### Density, band gap and volume per atom for a set of crystals of space group P3m1

The table lists 13 crystals of space group P3m1 together with their density, band gap and volume per atom, calculated with r2SCAN+D3(BJ) in GPAW. The mean atomic mass is determined by the formula alone and requires no calculation.

```
crystal	density (g/cm³)	band gap (eV)	volume per atom (Å³)	mean atomic mass (u)
WSnSeS3	6.392	0.000	20.683	79.6
TaWTe2Se2	9.082	0.000	23.705	129.7
Sb8TeSe3	6.456	0.000	28.693	111.5
PtTeSe	9.982	0.000	22.272	133.9
PbI2	5.940	2.633	42.961	153.7
Cd2TeSe	5.723	0.694	31.294	107.8
Mg2SeS	2.752	3.607	24.078	39.9
Ga8Te3Se5	5.201	0.879	26.647	83.5
InB5PN5	3.596	0.000	10.385	22.5
Ga2In2Se3S	5.074	1.077	26.103	79.8
AlGa2P2N	3.921	0.000	17.109	40.4
AlCuTe2	5.299	0.000	27.083	86.4
Zn2BrCl3	4.012	3.974	21.869	52.8
```

A higher mean atomic mass goes, as a rule, with a higher density. Of AlCuTe2 and WSnSeS3, it is AlCuTe2 that has the higher mean atomic mass (86.4 u, against 79.6 u for WSnSeS3). Its density, however, is lower: 5.299 g/cm³ against 6.392 g/cm³. The lower density of AlCuTe2 follows from the space its atoms take up. Its volume per atom is 27.083 Å³, against 20.683 Å³ for WSnSeS3, and this outweighs the greater mean atomic mass of AlCuTe2. The tendency is also violated by PbI2 relative to TaWTe2Se2. With 153.7 u, the mean atomic mass of PbI2 is higher than the 129.7 u of TaWTe2Se2, whereas the density of PbI2 is lower, at 5.940 g/cm³ against 9.082 g/cm³. Density equals mean atomic mass over volume per atom. The volume per atom is 42.961 Å³ for PbI2 and 23.705 Å³ for TaWTe2Se2, and the larger volume of PbI2 more than compensates for its heavier atoms. That is why PbI2 is the less dense crystal. Averaged over the 6 crystals that contain tellurium, the density is 6.957 g/cm³, compared with 4.527 g/cm³ for the others. Of all crystals listed, PtTeSe has the highest density (9.982 g/cm³) and Mg2SeS the lowest (2.752 g/cm³).